For 10 crystals that contain aluminium, the c-axis product of resistivity and mean free path, formation energy and mean nearest-neighbour distance were calculated with r2SCAN using the unnamed plane-wave code, and the results are collected in the following table.

| crystal | structure | c-axis product of resistivity and mean free path (×10⁻¹⁶ Ω m²) | formation energy (eV/atom) | mean nearest-neighbour distance (Å) |
|---|---|---|---|---|
| TiAl4Cu | I4/mmm | 6.995 | -0.02 | 2.6336 |
| Al4CuW | I4/mmm | 18.449 | -0.15 | 2.5863 |
| Al4CuMo | I4/mmm | 18.353 | -0.23 | 2.5810 |
| Ti3Al2Mo | P-3m1 | 47.822 | -0.43 | 2.6904 |
| Al3Cu2Rh | P4/mmm | 9.513 | -0.53 | 2.5638 |
| AlCuPd2 | I4/mmm | 6.923 | -0.65 | 2.6192 |
| AlCuPt2 | I4/mmm | 7.534 | -0.76 | 2.6377 |
| Al3Ni2Rh | P4/mmm | 9.811 | -0.83 | 2.5034 |
| Al3RhRu2 | P4/mmm | 10.362 | -0.89 | 2.5697 |
| Al3RhIr2 | P4/mmm | 25.951 | -1.08 | 2.5830 |

Here the formation energy varies without any evident dependence on the c-axis product of resistivity and mean free path. For TiAl4Cu and AlCuPd2, the c-axis product of resistivity and mean free path takes almost the same value (6.995 ×10⁻¹⁶ Ω m² and 6.923 ×10⁻¹⁶ Ω m²), whereas the formation energy clearly does not (-0.02 eV/atom and -0.65 eV/atom).